Each row of the table is one of 7 point defects in crystals that contain aluminium, and the columns give its maximum shift of a host atom, density of states near the Fermi level and outward shift of the neighbours. The numbers were calculated in Quantum ESPRESSO 7.5 with PBE.

```
crystal   crystal structure                                                                             defect  max. shift of a host atom (Å)  DOS within 0.4 eV of the Fermi level (states/eV per atom)  mean outward shift of neighbours (Å)
Zr10Al6O              P-31m                                         Zr vacancy (site 3 of 3), cell of 33 atoms                           0.22                                                       0.90                                -0.139
Ti2NbAl5               Pmm2  Al vacancy (site 5 of 5), −3% biaxial strain in the (100) plane, cell of 31 atoms                           0.09                                                       0.62                                -0.020
Al3Co                P4/mmm                                                       Co vacancy, cell of 31 atoms                           0.13                                                       0.50                                -0.033
TiAl4Cu               I-4m2                                                       Cu vacancy, cell of 23 atoms                           0.08                                                       0.44                                -0.015
Al4CuRu                R-3m                                                Cu-on-Ru antisite, cell of 24 atoms                           0.04                                                       0.40                                 0.026
Al5CuWMo             P4/mmm                                                Mo-on-Cu antisite, cell of 32 atoms                           0.05                                                       0.36                                 0.025
CaAl2Si2              P-3m1               Ca vacancy, +1% biaxial strain in the (0001) plane, cell of 29 atoms                           0.05                                                       0.25                                -0.037
```

The maximum shift of a host atom ranges from 0.04 Å for the Cu-on-Ru antisite in Al4CuRu to 0.22 Å for the Zr vacancy in Zr10Al6O. Across the table, a higher density of states near the Fermi level tends to go with a larger maximum shift of a host atom. The Cu-on-Ru antisite in Al4CuRu and the Ca vacancy in CaAl2Si2 are an example where the tendency fails: the density of states near the Fermi level of the Cu-on-Ru antisite in Al4CuRu is higher (0.40 states/eV per atom against 0.25 states/eV per atom), and still its maximum shift of a host atom, 0.04 Å, is smaller than the 0.05 Å found for the Ca vacancy in CaAl2Si2. If you separate the 3 crystals that contain copper from the others, their mean maximum shift of a host atom is 0.06 Å, against 0.12 Å for the remainder.